### Films with (010) faces, calculated net spin moment per atom and density of states near the Fermi level

Listed are 19 films with (010) faces with their net spin moment per atom and density of states near the Fermi level, as calculated with r2SCAN in VASP. The underlying structures come from a prior relaxation with PBEsol.

```json
[
  {"crystal": "NiPt2Ir(010)", "crystal structure": "–", "film": "8 Å, Ni at the surface", "net moment per atom (μB)": 0.26, "DOS within 0.2 eV of the Fermi level (states/eV per atom)": 1.233},
  {"crystal": "CoNiRu(010)", "crystal structure": "Pmm2", "film": "12.5 Å", "net moment per atom (μB)": 0.92, "DOS within 0.2 eV of the Fermi level (states/eV per atom)": 1.124},
  {"crystal": "CoNi2Pt2(010)", "crystal structure": "Imm2", "film": "5.4 Å", "net moment per atom (μB)": 0.89, "DOS within 0.2 eV of the Fermi level (states/eV per atom)": 1.027},
  {"crystal": "MnCoP(010)", "crystal structure": "Pnma", "film": "5.1 Å", "net moment per atom (μB)": 1.35, "DOS within 0.2 eV of the Fermi level (states/eV per atom)": 0.744},
  {"crystal": "Fe3Co2(010)", "crystal structure": "Fmmm", "film": "3.9 Å", "net moment per atom (μB)": 2.45, "DOS within 0.2 eV of the Fermi level (states/eV per atom)": 0.729},
  {"crystal": "Fe2Co2NiPt(010)", "crystal structure": "Amm2", "film": "7.3 Å", "net moment per atom (μB)": 1.83, "DOS within 0.2 eV of the Fermi level (states/eV per atom)": 0.718},
  {"crystal": "Fe3Co(010)", "crystal structure": "Immm", "film": "4.0 Å", "net moment per atom (μB)": 2.61, "DOS within 0.2 eV of the Fermi level (states/eV per atom)": 0.713},
  {"crystal": "VGeSn(010)", "crystal structure": "Fdd2", "film": "9.0 Å", "net moment per atom (μB)": 0.69, "DOS within 0.2 eV of the Fermi level (states/eV per atom)": 0.678},
  {"crystal": "NbMnP(010)", "crystal structure": "Pnma", "film": "3.6 Å", "net moment per atom (μB)": 0.61, "DOS within 0.2 eV of the Fermi level (states/eV per atom)": 0.650},
  {"crystal": "Fe2SnSb3(010)", "crystal structure": "–", "film": "13 Å, Sn at the surface", "net moment per atom (μB)": 0.39, "DOS within 0.2 eV of the Fermi level (states/eV per atom)": 0.532},
  {"crystal": "VMo2Si5Ge(010)", "crystal structure": "Cm", "film": "6.8 Å", "net moment per atom (μB)": 0.21, "DOS within 0.2 eV of the Fermi level (states/eV per atom)": 0.473},
  {"crystal": "Ir3Ru3Se2O10(010)", "crystal structure": "–", "film": "10 Å, Se at the surface", "net moment per atom (μB)": 0.06, "DOS within 0.2 eV of the Fermi level (states/eV per atom)": 0.468},
  {"crystal": "FeNiB2(010)", "crystal structure": "Pmc2_1", "film": "11.7 Å", "net moment per atom (μB)": 0.37, "DOS within 0.2 eV of the Fermi level (states/eV per atom)": 0.390},
  {"crystal": "Zr2VN3(010)", "crystal structure": "Immm", "film": "6.7 Å", "net moment per atom (μB)": 0.17, "DOS within 0.2 eV of the Fermi level (states/eV per atom)": 0.345},
  {"crystal": "Zr2Ti2CrN5(010)", "crystal structure": "Immm", "film": "6.5 Å", "net moment per atom (μB)": 0.33, "DOS within 0.2 eV of the Fermi level (states/eV per atom)": 0.329},
  {"crystal": "V2CoSe4(010)", "crystal structure": "C2/m", "film": "5.0 Å", "net moment per atom (μB)": 0.29, "DOS within 0.2 eV of the Fermi level (states/eV per atom)": 0.291},
  {"crystal": "CrCo2Pd3O6(010)", "crystal structure": "C2/m", "film": "12.8 Å", "net moment per atom (μB)": 0.36, "DOS within 0.2 eV of the Fermi level (states/eV per atom)": 0.248},
  {"crystal": "TiNbO4(010)", "crystal structure": "Pnc2", "film": "7.0 Å", "net moment per atom (μB)": 0.16, "DOS within 0.2 eV of the Fermi level (states/eV per atom)": 0.240},
  {"crystal": "Zr2VCN2(010)", "crystal structure": "Imm2", "film": "6.7 Å", "net moment per atom (μB)": 0.10, "DOS within 0.2 eV of the Fermi level (states/eV per atom)": 0.221}
]
```

A higher density of states near the Fermi level generally goes with a larger net spin moment per atom in this set. The trend does not hold for NiPt2Ir(010) and VGeSn(010). With 1.233 states/eV per atom against 0.678 states/eV per atom, the density of states near the Fermi level of NiPt2Ir(010) is higher, while its net spin moment per atom, 0.26 μB against 0.69 μB, is smaller. Likewise, Ir3Ru3Se2O10(010) combines a higher density of states near the Fermi level than CrCo2Pd3O6(010) (0.468 states/eV per atom versus 0.248 states/eV per atom) with a smaller net spin moment per atom (0.06 μB versus 0.36 μB). The 5 crystals that contain iron have a mean net spin moment per atom of 1.53 μB, the others one of 0.46 μB. Of the crystals listed, Fe3Co(010) has the largest net spin moment per atom (2.61 μB) and Ir3Ru3Se2O10(010) the smallest net spin moment per atom (0.06 μB).